**Point defects in crystals that contain titanium: maximum atomic spin moment, distance to the site's neighbours and gap between filled and empty levels**

I computed maximum atomic spin moment, distance to the site's neighbours and gap between filled and empty levels for 15 point defects in crystals that contain titanium with PBEsol, using the unnamed code. The results are in the table.

\begin{tabular}{lrrrrr}
\hline
crystal & crystal structure & defect & max. spin moment of an atom (μB) & mean distance to neighbours (Å) & gap between filled and empty levels (eV) \\
\hline
CaTiGeO5 & C2/c & Cl-doped, cell of 32 atoms & 0.207 & 2.184 & 0.000 \\
TiNi4GeO8 & F-43m & 3.12\% N & 1.511 & 1.881 & 0.000 \\
TiO2 & I4\_1/amd & Rh-doped, cell of 30 atoms & 0.517 & 1.963 & 0.000 \\
Zr3TiO8 & P-43m & 6.25\% N & 0.410 & 1.875 & 0.000 \\
TiNiBi2S6 & R3 & Ge-doped, cell of 40 atoms & 1.077 & 2.578 & 0.000 \\
Sr2Ti3O8 & C2/m & Ta-doped, cell of 26 atoms & 0.181 & 2.003 & 0.000 \\
HfTiO4 & P2\_1 & 25\% Nb & 0.244 & 2.059 & 0.000 \\
HfTi2VO8 & P2 & La-doped, cell of 48 atoms & 0.641 & 2.359 & 0.058 \\
Ba2TiSnO6 & Amm2 & N-doped, cell of 30 atoms & 0.550 & 1.970 & 0.112 \\
ZrHfTi2O8 & Cm & V-doped, cell of 36 atoms & 0.699 & 1.938 & 0.139 \\
TiZnO3 & R3c & As-doped, cell of 40 atoms & 0.292 & 2.403 & 0.300 \\
TiSiO4 & C2 & 4.17\% N & 0.494 & 1.786 & 0.393 \\
MgTiO3 & – & Cl-doped, sheet, cell of 30 atoms & 0.284 & 2.757 & 0.429 \\
La2TiBiO6 & R3 & Sn-doped, cell of 40 atoms & 0.106 & 2.043 & 0.454 \\
Sr2TiO4 & I4/mmm & P-doped, cell of 35 atoms & 0.278 & 2.335 & 0.530 \\
\hline
\end{tabular}

Sorting by gap between filled and empty levels gives no clear order in the maximum atomic spin moment.